# Results for crystals with the rutile structure: volume per atom, lattice parameter c and minimum direct gap

We calculated the volume per atom, lattice parameter c and minimum direct gap of 9 crystals with the rutile structure with SCAN. The runs were done in VASP 6.6.1. The table below collects the results. The mean atomic mass column requires no calculation. The formula alone determines it.

```
crystal  volume per atom (Å³)  mean atomic mass (u)  c (Å)  minimum direct gap (eV)
SiO2                     7.77                  20.0  2.670                     6.48
CaCl2                   28.11                  37.0  4.149                     5.93
MgCl2                   21.53                  31.7  3.703                     5.59
SrBr2                   39.00                  82.5  4.649                     5.08
CaBr2                   33.34                  66.6  4.353                     5.00
HfO2                    12.28                  70.2  3.194                     4.44
PbBr2                   37.83                 122.3  4.538                     2.97
SnBr2                   36.18                  92.8  4.397                     2.02
SnO2                    12.05                  50.2  3.198                     1.66
```

A higher mean atomic mass usually goes with a smaller minimum direct gap in this set. SrBr2 and SnO2 run against this trend. SrBr2 has the higher mean atomic mass (82.5 u against 50.2 u). Yet its minimum direct gap is larger (5.08 eV against 1.66 eV). The minimum direct gap spans from 1.66 eV for SnO2 to 6.48 eV for SiO2.